We report calculated density and volume per atom for 10 crystals of three elements. Calculations used LDA in VASP. Mean atomic mass is determined by the formula and was not computed.

| crystal | structure | mean atomic mass (u) | density (g/cm³) | volume per atom (Å³) |
|---|---|---|---|---|
| B4PN3 | P3m1 | 14.53 | 3.443 | 7.008 |
| VOF | Pnma | 28.65 | 5.100 | 9.328 |
| Sc3In2N5 | I4/mmm | 43.45 | 6.277 | 11.496 |
| ZnCu3S4 | P-43m | 48.03 | 4.714 | 16.920 |
| LiZnSb | P6_3mc | 64.69 | 5.608 | 19.156 |
| La2CF | R-3m | 77.21 | 6.998 | 18.321 |
| Cs2ZnS2 | Ibam | 79.06 | 4.440 | 29.572 |
| AgSbSe2 | P3m1 | 96.89 | 5.746 | 28.002 |
| Pb2Bi2Se5 | P-3m1 | 136.36 | 8.242 | 27.471 |
| InAu2Sn | P-6m2 | 156.87 | 12.108 | 21.512 |

- The density of InAu2Sn, 12.108 g/cm³, is the maximum of the set. The minimum, 3.443 g/cm³, belongs to B4PN3.
- Crystals with a higher density tend to have a higher mean atomic mass.
- For Sc3In2N5 and Cs2ZnS2 the trend does not hold: Sc3In2N5 has the higher density (6.277 g/cm³, 4.440 g/cm³ for Cs2ZnS2), and its mean atomic mass of 43.45 u is lower than the 79.06 u of Cs2ZnS2.
- Despite heavier atoms, Cs2ZnS2 falls below Sc3In2N5 in density. This follows from the larger volume per atom, 29.572 Å³ against 11.496 Å³, as density is the ratio of mean atomic mass to volume per atom.
- La2CF and AgSbSe2 also depart from the trend. La2CF has the higher density (6.998 g/cm³ against 5.746 g/cm³), but its mean atomic mass is lower than that of AgSbSe2 (77.21 u against 96.89 u).
- AgSbSe2 is the less dense of the two even though its atoms are heavier. The reason is volume: its volume per atom is 28.002 Å³, compared with 18.321 Å³ for La2CF, and density equals mean atomic mass divided by volume per atom.

Volumes from LDA are usually slightly underestimated, so the densities are slightly overestimated.